# Films that contain cadmium: minimum direct gap and electron affinity

This table holds calculated values for 11 films that contain cadmium. It gives their minimum direct gap and electron affinity. PBEsol in Quantum ESPRESSO 7.5 was used.

| crystal | crystal structure | film | minimum direct gap (eV) | electron affinity (eV) |
|---|---|---|---|---|
| MgCd2S3(11-20) | P3m1 | 8.2 Å | 2.09 | 4.08 |
| ZnCdNCl(11-20) | R3m | 3.5 Å | 2.17 | 4.03 |
| MgCdSeS(11-20) | P3m1 | 8.3 Å | 2.29 | 3.97 |
| HgCdTe2(11-20) | P3m1 | 6.9 Å | 1.40 | 3.90 |
| Zn2CdHg3Te6(010) | Cm | 6.7 Å | 1.59 | 3.78 |
| Mg2Zn2CdS5(11-20) | R3m | 3.9 Å | 2.58 | 3.58 |
| Mg2ZnCdO4(110) | P4mm | 6.6 Å | 1.93 | 3.54 |
| Cd2SnPb2S5(11-20) | R3m | 8.0 Å | 1.32 | 3.53 |
| CdSb(001) | Pbca | 4.3 Å | 1.18 | 3.51 |
| CdPb3Te4(100) | C2/m | 14.6 Å | 0.81 | 3.39 |
| SrCd2As2(10-11) | P-3m1 | 3.4 Å | 0.77 | 3.20 |

The minimum direct gap and the electron affinity tend to rise together. A larger minimum direct gap mostly goes with a larger electron affinity. The tendency does not hold for Mg2Zn2CdS5(11-20) and MgCd2S3(11-20). The minimum direct gap of Mg2Zn2CdS5(11-20) is larger (2.58 eV, against 2.09 eV for MgCd2S3(11-20)). Its electron affinity is smaller (3.58 eV, against 4.08 eV). A further exception is Mg2ZnCdO4(110) compared with HgCdTe2(11-20). The minimum direct gap of Mg2ZnCdO4(110) is larger, 1.93 eV compared with 1.40 eV. Yet its electron affinity, 3.54 eV, is smaller than the 3.90 eV of HgCdTe2(11-20). The minimum direct gap ranges from 0.77 eV for SrCd2As2(10-11) to 2.58 eV for Mg2Zn2CdS5(11-20). Among the crystals, 4 contain magnesium. On average, their minimum direct gap is 2.22 eV. The remaining crystals average 1.32 eV.